The table lists the Fermi velocity and density of states near the Fermi level of 9 crystals of space group I4/mmm, calculated with PBEsol in FLEUR. Structural relaxation was carried out separately, with PBE, before these values were calculated. The mean atomic mass is not a calculated result but follows directly from the formula.

| crystal | mean Fermi velocity (×10⁵ m/s) | DOS within 0.2 eV of the Fermi level (states/eV per atom) | mean atomic mass (u) |
|---|---|---|---|
| Al3Cu | 12.7 | 0.34 | 36.12 |
| ScAg2 | 5.1 | 0.42 | 86.90 |
| MgIn3 | 12.2 | 0.44 | 92.19 |
| NbW2 | 8.0 | 0.40 | 153.53 |
| Pt3W | 4.1 | 0.72 | 192.27 |
| Ag3W | 2.2 | 0.98 | 126.86 |
| WGe2 | 4.6 | 0.30 | 109.70 |
| TiW2 | 4.3 | 0.98 | 138.52 |
| Zn3Ge | 12.5 | 0.34 | 67.19 |

- The Fermi velocity ranges from 2.2 ×10⁵ m/s for Ag3W to 12.7 ×10⁵ m/s for Al3Cu.
- Where the mean atomic mass is higher, the Fermi velocity is usually lower, although the relation is not strict.
- Compare NbW2 and Ag3W: the mean atomic mass is higher for NbW2 (153.53 u as opposed to 126.86 u), yet the Fermi velocity of NbW2 is higher, at 8.0 ×10⁵ m/s against 2.2 ×10⁵ m/s.
- Among the 5 crystals that contain tungsten, the Fermi velocity averages 4.6 ×10⁵ m/s. Among the remaining crystals it averages 10.6 ×10⁵ m/s.